Using VASP at the PBEsol level, we obtain the volume per atom, maximum atomic spin moment and density for 15 crystals of three elements. The table below summarizes them.

\begin{tabular}{lrrrr}
\hline
crystal & structure & volume per atom (Å³) & max. spin moment of an atom (μB) & density (g/cm³) \\
\hline
MgNiO2 & R-3m & 9.1 & 1.511 & 5.258 \\
Ni2SiO4 & spinel & 9.2 & 1.552 & 5.391 \\
FeNi6Pd & P4/mmm & 11.0 & 2.776 & 9.664 \\
MnNi3F8 & P2/m & 11.3 & 4.401 & 4.692 \\
Fe3Ni2Pt & Pmma & 11.7 & 2.740 & 11.367 \\
MoSnO4 & Pmn2\_1 & 11.8 & 1.715 & 6.546 \\
MgCo3O4 & Amm2 & 11.8 & 2.496 & 4.652 \\
Ni6PtSn & P4/mmm & 12.0 & 0.667 & 11.489 \\
Zr3Mn8Si & P3m1 & 13.1 & 0.668 & 7.855 \\
Fe4PbAs & P4mm & 14.7 & 2.504 & 9.504 \\
MnAuS2 & R-3m & 16.4 & 1.952 & 7.984 \\
MnPtSn & half-Heusler & 19.1 & 3.612 & 10.694 \\
MgMnBi2 & P4/nmm & 23.7 & 3.389 & 8.698 \\
CaNdMg4 & F-43m & 27.4 & 3.293 & 2.849 \\
KNdTe2 & R-3m & 36.3 & 2.986 & 5.015 \\
\hline
\end{tabular}

For the density, Ni6PtSn marks the upper end of the table at 11.489 g/cm³, and CaNdMg4 marks the lower end at 2.849 g/cm³. The data reveal no systematic link between the density and the maximum atomic spin moment. For Fe3Ni2Pt the density is 11.367 g/cm³, for Ni6PtSn it is 11.489 g/cm³, almost the same. The maximum atomic spin moment, in contrast, differs clearly: 2.740 μB and 0.667 μB.